# Computed values of maximum atomic spin moment and degree of spin polarisation near the Fermi level for crystals of four elements

Listed below are 14 crystals of four elements with their maximum atomic spin moment and degree of spin polarisation near the Fermi level, as computed with LDA in FLEUR. The structures used here had been relaxed previously with a separate method, PBEsol. The mean atomic mass is determined by the formula and requires no calculation.

| crystal | structure | max. spin moment of an atom (μB) | mean atomic mass (u) | degree of spin polarisation (%) |
|---|---|---|---|---|
| Ti3Mn3InAs | Amm2 | 1.9 | 62.3 | 18 |
| MnAl2CoPt4 | R-3m | 3.5 | 118.5 | 56 |
| NbCrWN3 | Imm2 | 2.3 | 61.8 | 25 |
| Ti3Mn3InBi | Amm2 | 1.8 | 79.0 | 3 |
| SmInRh2Bi | I4mm | 5.7 | 136.0 | 81 |
| MnCoMo2Ge2 | P3m1 | 2.5 | 75.2 | 3 |
| Nb3Co3SiGe2 | P-62m | 0.2 | 69.9 | 5 |
| MnFeCo3Pt3 | P4mm | 2.8 | 109.1 | 14 |
| MnFeCo3Pd3 | Amm2 | 3.2 | 75.9 | 36 |
| Ba2NbFeO6 | P4/mmm | 3.1 | 51.9 | 40 |
| Mn2Ni4PdPt | Pmmm | 3.1 | 80.8 | 19 |
| MnFeNi3Pd3 | P2/m | 3.4 | 75.8 | 34 |
| TaNbCrN3 | Imm2 | 2.0 | 61.3 | 29 |
| MnFeCo3Ni3 | P-4m2 | 2.4 | 58.0 | 16 |

The degree of spin polarisation near the Fermi level and the maximum atomic spin moment tend to increase together across the table. Contrary to this tendency, the maximum atomic spin moment of Ti3Mn3InAs (1.9 μB) is smaller than that of MnCoMo2Ge2 (2.5 μB), even though the degree of spin polarisation near the Fermi level of Ti3Mn3InAs (18 %) is higher than that of MnCoMo2Ge2 (3 %). In addition, TaNbCrN3 has a higher degree of spin polarisation near the Fermi level than MnFeCo3Pt3 (29 % and 14 %, respectively) but a smaller maximum atomic spin moment (2.0 μB and 2.8 μB, respectively), which constitutes a further exception.